**Sheets that contain antimony: energy above the bulk and band gap**

Using r2SCAN+D3(BJ) in VASP, we calculated the energy above the bulk and band gap of 9 sheets that contain antimony, and the results are listed below.

<table>
<tr><th>crystal</th><th>form</th><th>energy above the bulk (J/m²)</th><th>band gap (eV)</th></tr>
<tr><td>VSbS4</td><td>single layer</td><td>0.33</td><td>0.0</td></tr>
<tr><td>SrSbSe2F</td><td>2 layers</td><td>0.51</td><td>0.0</td></tr>
<tr><td>Sb4Te3Se2S</td><td>2 layers</td><td>0.31</td><td>0.5</td></tr>
<tr><td>Bi2Sb4Te9</td><td>2 layers</td><td>0.32</td><td>0.7</td></tr>
<tr><td>Bi3SbTe4S2</td><td>2 layers</td><td>0.34</td><td>0.7</td></tr>
<tr><td>Bi3SbTe3Se3</td><td>2 layers</td><td>0.32</td><td>0.7</td></tr>
<tr><td>Bi5SbTe9</td><td>2 layers</td><td>0.31</td><td>0.8</td></tr>
<tr><td>BiSbSe3</td><td>single layer</td><td>0.32</td><td>0.9</td></tr>
<tr><td>Sc2BiSbTe6</td><td>single layer</td><td>0.39</td><td>1.3</td></tr>
</table>

Of the crystals listed, 6 contain bismuth. Their mean band gap is 0.8 eV, while the others have a mean of 0.2 eV. There is no obvious link between energy above the bulk and band gap among these crystals.